# Crystals of space group Cmcm compared by density of states near the Fermi level and density

Values of density of states near the Fermi level and density were computed with PBE in SIESTA for 12 crystals of space group Cmcm. They are listed below.

| crystal | DOS within 0.2 eV of the Fermi level (states/eV per atom) | density (g/cm³) |
|---|---|---|
| LaNi | 0.90 | 7.1 |
| LaPd | 0.79 | 7.9 |
| SrBi | 0.77 | 6.5 |
| LaPt | 0.76 | 10.9 |
| ScGe | 0.52 | 5.0 |
| ScRe2SiC | 0.48 | 10.0 |
| CaSi | 0.46 | 2.4 |
| YRe2SiC | 0.44 | 10.6 |
| CaGe | 0.42 | 3.7 |
| SrSi | 0.38 | 3.4 |
| Au2PbP2 | 0.33 | 10.2 |
| InCd2N | 0.26 | 7.3 |

Comparing the density of states near the Fermi level with the density for these crystals gives no clear relation. Separating the 3 crystals that contain lanthanum from the others gives mean densities of states near the Fermi level of 0.82 states/eV per atom and 0.45 states/eV per atom, respectively.